Grüneisen parameter, heat capacity at 300 K, linear thermal expansion coefficient at 300 K and formation energy of crystals of two elements

Below are calculated values of the Grüneisen parameter, heat capacity at 300 K, linear thermal expansion coefficient at 300 K and formation energy for 7 crystals of two elements, obtained with PBEsol in Quantum ESPRESSO 7.5.

```
crystal               Grüneisen parameter at 300 K  isobaric heat capacity at 300 K (J/(K·mol of atoms))  linear thermal expansion at 300 K (×10⁻⁶/K)  formation energy (eV/atom)
Al2O3 (R-3c)                                  1.33                                                  16.2                                         5.69                       -3.11
AlIr (CsCl type)                              2.06                                                  22.7                                         7.73                       -0.92
ZrAu2 (I4/mmm)                                2.29                                                  25.1                                        10.19                       -0.64
YSb (rock salt)                               1.51                                                  24.6                                        10.71                       -1.21
PdTe (NiAs type)                              2.21                                                  25.3                                        12.13                       -0.34
Mg2Si (antifluorite)                          1.33                                                  22.9                                        13.93                       -0.15
AgCl (rock salt)                              2.27                                                  25.7                                        26.41                       -0.42
```

On the whole, crystals with a larger linear thermal expansion coefficient at 300 K also tend to have a higher formation energy, although the trend is not without exceptions. YSb and AlIr run against this tendency. Although the linear thermal expansion coefficient at 300 K of YSb is larger, 10.71 ×10⁻⁶/K as against 7.73 ×10⁻⁶/K, its formation energy (-1.21 eV/atom) is lower than that of AlIr (-0.92 eV/atom). The highest formation energy in the table belongs to Mg2Si, at -0.15 eV/atom, while Al2O3 has the lowest, at -3.11 eV/atom.